# Results for crystals that contain tellurium: density of states near the Fermi level and Fermi velocity

The table lists the density of states near the Fermi level and Fermi velocity of 8 crystals that contain tellurium, calculated with PBE in SIESTA 5.4.2. Prior relaxation of the structures used PBEsol. The column of mean atomic mass is derived from the formula alone.

| crystal | structure | mean atomic mass (u) | DOS within 0.2 eV of the Fermi level (states/eV per atom) | mean Fermi velocity (×10⁵ m/s) |
|---|---|---|---|---|
| TaVTe2 | R-3m | 121.77 | 1.2 | 3.10 |
| MnCrTe2 | P-3m1 | 90.53 | 0.6 | 3.52 |
| ScTe | NiAs type | 86.28 | 0.7 | 3.55 |
| CdNiTeSe | R3m | 94.42 | 1.0 | 3.58 |
| MnFeTe2 | P-3m1 | 91.50 | 0.5 | 3.65 |
| CuRuTeSe | R3m | 92.80 | 0.5 | 4.06 |
| PdPtTe2 | P-3m1 | 139.18 | 0.5 | 5.74 |
| MnCuTeSe | R3m | 81.26 | 0.2 | 7.35 |

With 7.35 ×10⁵ m/s, MnCuTeSe shows the highest Fermi velocity. TaVTe2 shows the lowest, with 3.10 ×10⁵ m/s. A higher density of states near the Fermi level mostly goes with a lower Fermi velocity. CdNiTeSe departs from this trend: its density of states near the Fermi level of 1.0 states/eV per atom exceeds the 0.6 states/eV per atom of MnCrTe2, yet its Fermi velocity of 3.58 ×10⁵ m/s is higher than the 3.52 ×10⁵ m/s of MnCrTe2.

The calculations leave open whether every crystal listed can be made. A number of them have not been realised outside computation.